### Crystals that contain gallium compared by band gaps

I ran vdW-DF calculations in SIESTA 5.4.2 for 11 crystals that contain gallium, and the table collects the resulting band gaps. The structures themselves come from an earlier relaxation with PBEsol. Unlike the other values, the mean atomic mass comes straight from the chemical formula.

| crystal | structure | mean atomic mass (u) | band gap (eV) |
|---|---|---|---|
| MgAlGaO4 | R3m | 26.4 | 3.17 |
| AlGa2BN4 | Pm | 29.2 | 3.20 |
| ScAlGaN3 | I4mm | 30.6 | 0.90 |
| ScGa2BN4 | Pm | 31.4 | 2.65 |
| Al3GaS6 | Cm | 34.3 | 1.87 |
| YGa2BN4 | Pm | 36.9 | 1.52 |
| Zn4Ga2O7 | P6_3/mmc | 39.5 | 1.38 |
| Ga3RuC4 | Immm | 44.8 | 0.00 |
| AlGaSe3 | Cm | 66.7 | 0.84 |
| Nb3Cr3Ga2 | R32 | 71.8 | 0.00 |
| Nb5CrGa2 | P-4m2 | 82.0 | 0.00 |

On average, the band gap is 2.46 eV for the 3 crystals that contain boron and 1.02 eV for the rest. I see a general tendency for the mean atomic mass to be lower when the band gap is larger. It is a tendency, not a law. The rule does not hold for Al3GaS6 compared with ScAlGaN3. Its band gap is larger (1.87 eV versus 0.90 eV), but its mean atomic mass is higher (34.3 u versus 30.6 u).

A calculation of this kind cannot settle whether every crystal here can be made, and a few of them exist only on paper.